For 19 crystals of three elements, the density of states near the Fermi level and mean nearest-neighbour distance were calculated with PBE. The calculations were run in VASP, and the results are collected in the table below.

```
crystal   structure  DOS within 0.2 eV of the Fermi level (states/eV per atom)  mean nearest-neighbour distance (Å)
AlCo2Ag       P-6m2                                                      1.122                                 2.53
YOs2Si2      I4/mmm                                                      0.592                                 2.56
PrSbTe       P4/nmm                                                      1.620                                 3.17
AlCu2Ir        Cmmm                                                      0.564                                 2.55
Ir7SiGe        P3m1                                                      1.023                                 2.46
Ta2Al5Cu     P4/mmm                                                      0.513                                 2.71
CrRu3N4       P-6m2                                                      0.749                                 2.05
NiPt4Si5       P3m1                                                      0.370                                 2.40
Au6PdPt      P4/mmm                                                      0.430                                 2.90
Co2NiSi3      P-3m1                                                      0.477                                 2.40
Ge2Sn3C        P3m1                                                      0.310                                 2.38
Rh3Sn2S2       R-3m                                                      0.617                                 2.46
BiFeO3          R3m                                                      0.566                                 1.98
InAgAu4       P-6m2                                                      0.297                                 2.78
Mg2WB6       P6/mmm                                                      0.248                                 1.98
Zr2TaC3      I4/mmm                                                      0.242                                 2.27
Zn2PbAs          Pm                                                      0.443                                 2.79
AlCo4Ge       P-6m2                                                      1.604                                 2.37
BaGa3In4     P4/mmm                                                      0.353                                 2.91
```

There is no discernible relation between the density of states near the Fermi level and the mean nearest-neighbour distance in these data. AlCu2Ir and BiFeO3 have nearly the same density of states near the Fermi level, at 0.564 states/eV per atom and 0.566 states/eV per atom. Their mean nearest-neighbour distances, however, differ clearly: 2.55 Å and 1.98 Å. The mean density of states near the Fermi level is 1.068 states/eV per atom for the 3 crystals that contain cobalt. It is 0.559 states/eV per atom for all other crystals in the table.